Comparison of crystals of four elements by mean nearest-neighbour distance, bulk modulus and elastic constant C33

The table lists mean nearest-neighbour distance, bulk modulus and elastic constant C33 for 10 crystals of four elements, calculated with PBE in VASP 6.6.1.

```
crystal      structure  mean nearest-neighbour distance (Å)  bulk modulus (GPa)  C33 (GPa)
Li2TaPO6           R-3                               1.8024               185.0     311.43
ZrGe2SnO6       P4/mmm                               2.2065               156.1     287.33
Ga3AsPN           P3m1                               2.2073                81.7     180.90
Mg2ZnCdS4        I-42m                               2.4166                58.3      72.42
Al2In3SbAs4        R3m                               2.6022                50.8     101.83
Al3Ga2InSb6       P31m                               2.7054                45.6      97.56
SnPbSeS            R3m                               2.9566                37.9      45.01
Mg5HgTe4Se2       P3m1                               2.7115                36.7      58.48
ZnCd2HgTe4        P3m1                               2.7995                36.3      69.42
Li2CdSiSe4         I-4                               2.4221                33.0      46.23
```

A higher elastic constant C33 mostly goes with a higher bulk modulus. Compare ZnCd2HgTe4 with SnPbSeS: the elastic constant C33 of ZnCd2HgTe4 is higher at 69.42 GPa (against 45.01 GPa), but its bulk modulus of 36.3 GPa is lower than the 37.9 GPa of SnPbSeS. The 3 crystals that contain selenium have a mean elastic constant C33 of 49.91 GPa, the rest 160.13 GPa. Of all entries, SnPbSeS shows the lowest elastic constant C33, 45.01 GPa, and Li2TaPO6 the highest elastic constant C33, 311.43 GPa.